**Volume per atom and density of crystals that contain cerium**

This table holds calculated volume per atom and density for 8 crystals that contain cerium. The method is SevenNet-l3i5, the program SevenNet 0.13.0. Unlike the other columns, the mean atomic mass comes from the formula alone.

```
crystal    structure  volume per atom (Å³)  mean atomic mass (u)  density (g/cm³)
Ce2NiSi3       P-6m2                 19.24                 70.53            6.087
CeAu4Si2        Cmmm                 18.98                140.60           12.297
Ce2LuScO6       P3m1                 14.00                 59.62            7.071
CeNi4Si         Cmmm                 13.80                 67.16            8.081
SrCeCuO4        I4mm                 13.37                 50.75            6.303
SrCeNiO4        I4mm                 13.30                 50.06            6.252
Ce2ZrCoO6      Fm-3m                 12.78                 52.64            6.837
CeZr3O8        Pm-3m                 11.91                 45.15            6.297
```

The mean atomic mass mostly rises with the volume per atom: a larger volume per atom tends to mean a higher mean atomic mass. Against this tendency, Ce2NiSi3 has a larger volume per atom than CeAu4Si2 (19.24 Å³ against 18.98 Å³) and yet a lower mean atomic mass (70.53 u against 140.60 u). Ce2NiSi3 and CeAu4Si2 have nearly the same volume per atom, 19.24 Å³ and 18.98 Å³, but clearly different mean atomic masses, 70.53 u and 140.60 u.